For 14 films that contain selenium I calculated the band gap and electron affinity with revPBE, running the calculations in GPAW 26.7.0. The table lists the results. Before these calculations, the crystal structures were relaxed with PBEsol.

```
crystal,crystal structure,film,band gap (eV),electron affinity (eV)
PbSe(110),rock salt,4.3 Å,1.6,2.9
Mg2Zn2TeSe3(11-20),–,"8 Å, Te at the surface",2.5,3.3
ZnHgSe2(11-20),P3m1,4.1 Å,2.3,3.4
Zn2TeSe(110),–,"8 Å, Te at the surface",1.8,3.1
MgZnSe2(11-20),–,"8 Å, Se at the surface",2.6,3.4
ZnSe(110),–,"8 Å, Se at the surface",2.1,3.5
Zn2SeO(110),–,"8 Å, O at the surface",0.6,4.6
CdPbSeS(11-20),R3m,8.1 Å,1.3,3.4
Zn4SeS3(11-20),P3m1,7.7 Å,2.7,3.3
LaBiSe2O(100),P4/nmm,8.2 Å,0.8,4.0
Ge3Sn3Te3SeS2(010),Cm,18.6 Å,0.6,3.8
Na2CdSnSe4(010),C2/m,9.9 Å,0.5,4.2
ZnCdTeSe(11-20),P3m1,4.3 Å,2.8,2.8
Pb2SeS(11-20),R-3m,4.2 Å,1.7,3.0
```

On the whole, a larger band gap goes with a smaller electron affinity in this table. MgZnSe2(11-20) has a larger band gap than PbSe(110) (2.6 eV against 1.6 eV), yet its electron affinity is larger (3.4 eV against 2.9 eV). The electron affinity ranges from 2.8 eV for ZnCdTeSe(11-20) up to 4.6 eV for Zn2SeO(110).